**Crystals that contain oxygen, with calculated minimum direct gaps**

Listed below are 11 crystals that contain oxygen with their minimum direct gaps, as calculated with GLLB-SC in GPAW. Structural relaxation had been carried out earlier with a different method, PBEsol. The column of mean atomic masses was obtained from the formulas, not from the calculations.

```
crystal,structure,mean atomic mass (u),minimum direct gap (eV)
MgZn2O3,Immm,33.8,4.108
Li2TaNbO6,R-3,38.4,5.441
Ba2ZrSnO6,P4/mmm,58.1,4.878
CO2,P6_222,14.7,9.905
HfSnO4,R-3m,60.2,4.938
PbTiO3,R3m,60.6,3.701
HfTiO4,Pmc2_1,48.4,5.348
ZrHfSe2O2,Pmm2,76.6,2.031
Sr2ZrO4,I4/mmm,47.2,6.262
Sr2HfTiO6,P4/mmm,49.8,4.847
LiSiNO,Pca2_1,16.3,8.688
```

CO2 showed the largest minimum direct gap in the table (9.905 eV), while the smallest minimum direct gap, 2.031 eV, was found for ZrHfSe2O2. The table showed a tendency for crystals of larger minimum direct gap to have a lower mean atomic mass. An exception was HfSnO4: its minimum direct gap of 4.938 eV was larger than the 4.108 eV of MgZn2O3, yet its mean atomic mass, 60.2 u, was higher than that of MgZn2O3, 33.8 u.